The following table gives distance to the site's neighbours and maximum gap near the Fermi level for 16 point defects in crystals that contain carbon. The values were obtained from r2SCAN calculations performed with VASP.

```
crystal,crystal structure,defect,mean distance to neighbours (Å),max. gap near the Fermi level (eV)
KCSN,Pbcm,25% Ca,2.525,3.554
Si4GeSnC4,I-4,"Ga-doped, cell of 40 atoms",2.286,0.904
TiSiC2,R3m,3.85% P,2.273,1.494
NiCO3,R-3c,"Au-doped, cell of 40 atoms",2.270,1.578
Si7SnC8,F-43m,"In-doped, cell of 32 atoms",2.174,1.670
CuBC4N4,P-43m,"In-doped, cell of 40 atoms",2.069,2.489
HfSiC2,R3m,"Ta-doped, cell of 28 atoms",2.047,1.416
GeC,zinc blende,"Al-doped, cell of 32 atoms",1.999,1.918
Si5SnC6,Cm,"Ge-doped, cell of 24 atoms",1.969,1.288
SiC,wurtzite,"B-doped, cell of 48 atoms",1.932,2.403
C,diamond,"Sb-doped, cell of 32 atoms",1.927,3.675
Al4C3,R-3m,"Si-doped, cell of 28 atoms",1.914,1.749
TiSi4C5,Cm,"B-doped, cell of 30 atoms",1.752,1.594
Na2PdC2,P-3m1,"As-doped, cell of 30 atoms",1.699,0.738
CaCd2C3N6,C2/m,5.56% O,1.217,2.703
CaC2,C2/c,"N-doped, cell of 24 atoms",1.188,1.974
```

In terms of distance to the site's neighbours, KCSN with 25% Ca (2.525 Å) and N-doped CaC2 (1.188 Å) mark the two ends of the range. For these crystals, maximum gap near the Fermi level and distance to the site's neighbours vary largely independently of one another.